Calculated band gaps for crystals of space group P6_3mc

Listed here are 10 crystals of space group P6_3mc with their band gaps, as calculated with PBE in PySCF. The structures used here had been relaxed beforehand with PBE+D3(BJ), not with the method of the calculations themselves. Mean atomic masses are taken from the formula of each crystal. They are not calculated results.

| crystal | band gap (eV) | mean atomic mass (u) |
|---|---|---|
| VSeS | 0.00 | 54.0 |
| SnS2 | 0.98 | 60.9 |
| GeSeS | 0.00 | 61.2 |
| SnSeS | 0.57 | 76.6 |
| TaS2 | 0.00 | 81.7 |
| HfSeS | 0.69 | 96.5 |
| WSeS | 0.82 | 98.3 |
| TaSe2 | 0.00 | 113.0 |
| WTeSe | 0.68 | 130.1 |
| TaTe2 | 0.00 | 145.4 |

Between mean atomic mass and band gap there is no evident link in these data.